**Crystals of space group P1 that contain oxygen: band gap on the k-point mesh and net spin moment per atom**

Calculated band gap on the k-point mesh and net spin moment per atom are given for 16 crystals of space group P1 that contain oxygen. The calculations used r2SCAN and were run in VASP. All calculations used geometries relaxed beforehand with PBE+U. Gaps under 0.1 eV are given as zero.

| crystal | gap on the k-point mesh (eV) | net moment per atom (μB) |
|---|---|---|
| Rb2CrSi3O9 | 0.54 | 0.133 |
| CaCr2Ni2O8 | 0.00 | 0.462 |
| KVS2O7 | 0.62 | 0.182 |
| Ca3MnRu2O9 | 0.00 | 0.665 |
| MgTi2FeO6 | 0.71 | 0.000 |
| V8Zn3CoO16 | 0.28 | 0.464 |
| V2S3O9 | 0.95 | 0.000 |
| Sr2TiCrO6 | 0.00 | 0.200 |
| K2V5O10 | 0.48 | 0.059 |
| V4Pb4O13 | 0.44 | 0.000 |
| Ca3Nb2CoO9 | 1.29 | 0.200 |
| RbMnO2 | 2.31 | 0.000 |
| SrV2Al2O7 | 1.06 | 0.333 |
| Sr5V3Cr2O14 | 0.00 | 0.375 |
| NaV4Cr3O12 | 0.00 | 0.750 |
| V4Zn2O9 | 0.13 | 0.400 |

Crystals with a larger net spin moment per atom tend to have a smaller band gap on the k-point mesh, though not in every case. A counterexample is Ca3Nb2CoO9 against V4Pb4O13: its net spin moment per atom is larger (0.200 μB against 0.000 μB), but its band gap on the k-point mesh of 1.29 eV is larger than the 0.44 eV of V4Pb4O13. A mean band gap on the k-point mesh of 0.11 eV is found for the 5 crystals that contain chromium, and one of 0.75 eV for the rest.

Whether each of these crystals can be synthesised is not shown by calculations of this kind, and some are known only on paper.